## Crystals that contain indium: mean nearest-neighbour distance, effective electron mass and density

Below are the mean nearest-neighbour distance, effective electron mass and density for 8 crystals that contain indium, calculated with PBEsol as implemented in Quantum ESPRESSO 7.5. The mean atomic mass given in the table is derived from the formula alone.

| crystal | structure | mean nearest-neighbour distance (Å) | electron mass (mₑ) | density (g/cm³) | mean atomic mass (u) |
|---|---|---|---|---|---|
| Al2InB3N6 | P3m1 | 1.67 | 0.867 | 4.5 | 23.77 |
| AlInO3 | R-3c | 1.94 | 0.278 | 6.3 | 37.96 |
| Al3InP4 | R3m | 2.38 | 0.335 | 3.1 | 39.96 |
| InSbOF5 | C2/m | 1.98 | 0.383 | 4.6 | 43.45 |
| ScIn3O6 | R32 | 2.10 | 0.266 | 6.5 | 48.54 |
| AlGa3In2P6 | Cm | 2.38 | 0.168 | 4.1 | 54.30 |
| GaInAsP | P-4m2 | 2.47 | 0.031 | 5.0 | 72.61 |
| ZnIn2Se4 | Aem2 | 2.52 | 0.094 | 5.5 | 87.27 |

Looking at the effective electron mass, the extremes are Al2InB3N6 at 0.867 mₑ and GaInAsP at 0.031 mₑ. As a rough rule in this table, the mean atomic mass is lower for crystals whose effective electron mass is larger, although not every pair follows it. The trend breaks for InSbOF5 relative to AlInO3, where a larger effective electron mass (0.383 mₑ rather than 0.278 mₑ) comes with a mean atomic mass that is higher, namely 43.45 u rather than 37.96 u. Taking only the 4 crystals that contain aluminium, the average effective electron mass is 0.412 mₑ, compared with 0.194 mₑ for those that do not.